# Electron affinity, band gap and ionisation energy of films with (11-20) faces

For each of 8 films with (11-20) faces, the electron affinity, band gap and ionisation energy were calculated using r2SCAN+D3(BJ) as implemented in the unnamed code, and the results are collected in the following table. The structures employed here were taken from earlier relaxations performed with PBE.

| crystal | crystal structure | film | electron affinity (eV) | band gap (eV) | ionisation energy (eV) |
|---|---|---|---|---|---|
| Zn2Cd2Te3Se(11-20) | R3m | 11.1 Å | 3.908 | 1.67 | 5.6 |
| GaInAsN(11-20) | R3m | 3.7 Å | 3.911 | 1.53 | 5.4 |
| Zn3CdO4(11-20) | P3m1 | 6.7 Å | 4.676 | 1.44 | 6.1 |
| AlGaIn2N4(11-20) | P3m1 | 6.7 Å | 4.363 | 1.26 | 5.6 |
| ZnHg4S5(11-20) | R3m | 8.3 Å | 4.769 | 1.18 | 5.9 |
| In4CdAs4S(11-20) | R3m | 6.5 Å | 4.285 | 0.96 | 5.2 |
| Ga4SbAsP2(11-20) | R3m | 10.2 Å | 4.145 | 0.92 | 5.1 |
| GdYSb2(11-20) | R-3m | 4.4 Å | 3.774 | 0.74 | 4.5 |

As a rule, though not in every case, the ionisation energy is higher for crystals whose electron affinity is larger. In4CdAs4S(11-20) and Zn2Cd2Te3Se(11-20) provide a counterexample. The electron affinity of In4CdAs4S(11-20) is larger (4.285 eV against 3.908 eV), but the ionisation energy of In4CdAs4S(11-20) is lower (5.2 eV against 5.6 eV). A mean ionisation energy of 5.9 eV is found for the 3 crystals that contain zinc, and a mean of 5.2 eV for all others. The ionisation energy ranges from 4.5 eV for GdYSb2(11-20) to 6.1 eV for Zn3CdO4(11-20).